### Calculated surface energy and net spin moment per atom of films that contain palladium

Below are the surface energy and net spin moment per atom of 7 films that contain palladium. They come from PBEsol calculations in Quantum ESPRESSO.

| crystal | crystal structure | film | surface energy (J/m²) | net moment per atom (μB) |
|---|---|---|---|---|
| Ni2Pd(11-20) | CdI2 type | 6.5 Å | 2.2 | 0.598 |
| Ni3Pd2(100) | C2/m | 3.7 Å | 2.2 | 0.629 |
| FeNi4Pd2(100) | C2/m | 8.5 Å | 2.2 | 0.930 |
| Co2NiPd(110) | Pmmm | 8.3 Å | 2.0 | 1.198 |
| Co3Pd2(110) | I4/mmm | 5.5 Å | 2.3 | 1.305 |
| Co2Pd(001) | Immm | 4.0 Å | 2.8 | 1.454 |
| MnPd(110) | CsCl type | 4.3 Å | 1.6 | 2.314 |

The net spin moment per atom does not follow the surface energy in any clear way here. The 3 crystals that contain cobalt have a mean surface energy of 2.4 J/m². The others have a mean of 2.1 J/m². The surface energy ranges from 1.6 J/m² for MnPd(110) to 2.8 J/m² for Co2Pd(001).